Formation energy and effective electron mass of crystals of space group Cm

The following table gives the formation energy and effective electron mass of 8 crystals of space group Cm. The values are results of PBE+D3 calculations carried out in SIESTA 5.4.2. The column of mean atomic mass derives from the formula alone, not from the calculations.

| crystal | mean atomic mass (u) | formation energy (eV/atom) | electron mass (mₑ) |
|---|---|---|---|
| Zn3Cd5Te8 | 111.2 | -0.32 | 0.07 |
| Be3Cd4Te6Se | 94.4 | -0.28 | 0.14 |
| Ga2In2Se3S | 79.8 | -0.61 | 0.09 |
| In3Sb3SeS8 | 69.7 | -0.53 | 0.33 |
| MgZn3Se4 | 67.0 | -0.79 | 0.12 |
| Mg2ZnCd3O6 | 45.6 | -1.77 | 0.16 |
| MgZnCdO3 | 41.7 | -1.85 | 0.19 |
| Mg2Zn3CdO6 | 37.8 | -1.92 | 0.21 |

The effective electron mass ranges from 0.07 mₑ for Zn3Cd5Te8 to 0.33 mₑ for In3Sb3SeS8. On the whole, the mean atomic mass is lower where the effective electron mass is larger. A departure from this is found for In3Sb3SeS8 and Mg2ZnCd3O6. Although the effective electron mass of In3Sb3SeS8 is larger (0.33 mₑ versus 0.16 mₑ), its mean atomic mass is higher (69.7 u versus 45.6 u).

Whether all of these crystals can actually be made is not established by calculations of this kind, and some exist only as theoretical structures.